The table lists bulk modulus, lattice parameter a, shear modulus and formation energy for 6 crystals of space group P31m that contain phosphorus. All values were calculated with SevenNet-l3i5 in SevenNet. A caveat: calculations of this kind cannot tell us if every crystal here can be made. Some are known only on paper.

```
crystal     bulk modulus (GPa)  a (Å)  shear modulus (GPa)  formation energy (eV/atom)
In6Sb3As2P                  43  7.799                   17                       −0.16
Ga6Sb3As2P                  48  7.239                   24                       −0.21
Al6As5P                     69  6.958                   32                       −0.52
Al6AsP5                     83  6.776                   39                       −0.61
B6Sb3As2P                  128  6.048                   68                        0.19
B6Sb3AsP2                  140  5.970                   75                        0.13
```

The lattice parameter a ranges from 5.970 Å for B6Sb3AsP2 to 7.799 Å for In6Sb3As2P. The ranking by lattice parameter a is the ranking by shear modulus reversed. No crystal is out of place.